The table below lists maximum atomic spin moment and change in volume per atom for 9 point defects in crystals that contain cobalt, all calculated with PBE in the unnamed code.

```
crystal,crystal structure,defect,max. spin moment of an atom (μB),change in volume (%)
TiNbCo4,F-43m,"Ni-doped, cell of 24 atoms",0.465,0.13
TaCo2,P6_3/mmc,"Ru-doped, cell of 36 atoms",0.531,0.76
CoIrRu2,P3m1,5.56% Au,1.774,0.69
Fe7Co4Ni3,P4/mmm,7.14% Mn,3.167,0.76
Al6CoRh3Ru2,Pmmm,8.33% Fe,1.694,-0.30
MnFe2Co,P2/m,6.25% Ni,2.441,0.30
AlCo4SiO8,F-43m,"Zn-doped, cell of 28 atoms",2.631,0.45
Co3Mo,P6_3/mmc,"Fe-doped, cell of 24 atoms",0.504,0.05
Fe3Co2Pt,P2/m,25% Ni,2.843,-0.69
```

Of all entries, Fe7Co4Ni3 with 7.14% Mn shows the largest maximum atomic spin moment, 3.167 μB, and Ni-doped TiNbCo4 the smallest, 0.465 μB. There's no obvious connection between maximum atomic spin moment and change in volume per atom in these numbers. Averaged over the 3 crystals that contain iron, the maximum atomic spin moment is 2.817 μB, compared with 1.266 μB for the rest.